The 19 crystals of space group C2/m in the table below were treated with PET-OMat-S in UPET 0.3.1, and their calculated maximum zone-centre phonon frequency without LO shift and longitudinal speed of sound are listed.

```
crystal     max. phonon at Γ, no LO shift (cm⁻¹)  longitudinal speed of sound (km/s)
In2Ag3Sn2                                    142                               2.901
Pb5TeS4                                      205                               3.245
CrW7                                         248                               5.104
CoCu2                                        273                               5.167
HfPt2SnS8                                    333                               3.635
AlCo2Ni                                      343                               5.837
WMoSi2Ge2                                    372                               6.288
ZrVCo4Si4                                    516                               6.791
Sr3CdFe2O6                                   528                               5.254
ZrHf2TiN4                                    546                               6.500
HfTiN2                                       598                               6.716
HfTi2N3                                      602                               7.260
TaNb3C4                                      642                               7.406
Ti5CN4                                       663                               9.691
Ti5MoC6                                      711                               9.537
Al8Si3C3                                     715                               7.344
TaFePb2O6                                    741                               3.932
HfV3O8                                       772                               7.884
CrMoB8                                       865                              10.761
```

Crystals with a higher maximum zone-centre phonon frequency without LO shift generally have a higher longitudinal speed of sound as well. TaFePb2O6 and ZrVCo4Si4 depart from this pattern: with 741 cm⁻¹ against 516 cm⁻¹, TaFePb2O6 has the higher maximum zone-centre phonon frequency without LO shift, yet its longitudinal speed of sound of 3.932 km/s is lower than the 6.791 km/s found for ZrVCo4Si4. The highest maximum zone-centre phonon frequency without LO shift in the table is that of CrMoB8 (865 cm⁻¹), and the lowest is that of In2Ag3Sn2 (142 cm⁻¹). Crystals that contain carbon, of which there are 4, show a mean maximum zone-centre phonon frequency without LO shift of 683 cm⁻¹, against 472 cm⁻¹ for the rest of the table.